**Comparing density, density of states near the Fermi level, lattice parameter a and formation energy across crystals of space group I4mm**

We calculated density, density of states near the Fermi level, lattice parameter a and formation energy for 6 crystals of space group I4mm. The method was LDA and the program was CP2K 2026.2. The results are collected in the table below.

```
crystal     density (g/cm³)  DOS within 0.2 eV of the Fermi level (states/eV per atom)  a (Å)  formation energy (eV/atom)
YScBN3                  4.6                                                       0.05   3.39                     -1.0688
Cd4SnTe2S3              6.6                                                       0.21   4.03                     -0.4046
LaGa3Cu                 7.5                                                       0.29   4.23                     -0.5919
MoSiGe                  7.9                                                       0.12   3.23                     -0.3236
GaMoAs                  9.1                                                       0.23   3.26                     -0.2682
InCuBi                  9.9                                                       0.40   3.20                      0.1977
```

The density of states near the Fermi level is highest for InCuBi (0.40 states/eV per atom) and lowest for YScBN3 (0.05 states/eV per atom). Sorting the rows by density reveals a pattern. Crystals whose density is higher tend to have a density of states near the Fermi level that is higher, though not in every case. Not every pair fits. Compare MoSiGe (density 7.9 g/cm³, density of states near the Fermi level 0.12 states/eV per atom) with Cd4SnTe2S3 (density 6.6 g/cm³, density of states near the Fermi level 0.21 states/eV per atom). The density is higher for MoSiGe, and yet the density of states near the Fermi level is lower.

Volumes calculated with LDA are usually slightly smaller than measured ones, which makes the densities slightly too high.